**Band gaps of crystals that contain tungsten**

Here we have 9 crystals that contain tungsten, and the table gives their band gaps as we calculate them with SCAN in VASP 6.6.1. The geometry comes from another method: we relax each crystal structure with PBE+D3(BJ) before computing anything else. Unlike the other columns, the mean atomic mass follows from the formula rather than from the calculations.

| crystal | structure | band gap (eV) | mean atomic mass (u) |
|---|---|---|---|
| WMo3Se8 | Pmm2 | 0.878 | 92 |
| TaWS4 | P-6m2 | 0.000 | 82 |
| W2Mo2Se3S5 | P3m1 | 0.789 | 80 |
| VWS4 | P-6m2 | 0.000 | 61 |
| ReWTeS3 | P3m1 | 0.000 | 99 |
| WTeS | P6_3mc | 0.640 | 114 |
| WSnSe2S2 | P-6m2 | 0.000 | 87 |
| WMo3S8 | Imm2 | 0.914 | 61 |
| WSeS | P3m1 | 0.555 | 98 |

Averaging the band gap over the 3 crystals that contain molybdenum gives 0.860 eV. Over the remaining crystals it gives 0.199 eV. In this table, band gap and mean atomic mass don't track each other in any clear way.